### Films that contain iron: calculated maximum atomic spin moment and work function

The table lists the maximum atomic spin moment and work function of 10 films that contain iron, calculated with PBEsol in GPAW.

```
crystal          crystal structure                     film  max. spin moment of an atom (μB)  work function (eV)
MgFeF4(100)                      –   10 Å, F at the surface                               3.6               5.210
Mn6Fe9Pt5(111)                   –  11 Å, Mn at the surface                               3.2               4.832
Fe2Co5(110)                      –   9 Å, Fe at the surface                               2.8               4.115
GaFe2Co3(110)               P4/mmm                    4.0 Å                               2.7               4.865
MgFeCuMo(110)                 P4mm                    7.5 Å                               2.6               4.035
Fe2As(100)                  P4/nmm                    3.6 Å                               2.2               4.564
FeW3(110)                    Fm-3m                    8.7 Å                               2.0               4.892
Fe3NiB4(001)                     –   8 Å, Ni at the surface                               1.7               5.096
FeB(001)                      Cmcm                    7.4 Å                               1.7               5.110
ScTiFe2Sb2(110)                  –   8 Å, Sc at the surface                               1.1               3.721
```

In this table there is no clear relation between the work function and the maximum atomic spin moment. The maximum atomic spin moment is largest for MgFeF4(100), at 3.6 μB, and smallest for ScTiFe2Sb2(110), at 1.1 μB.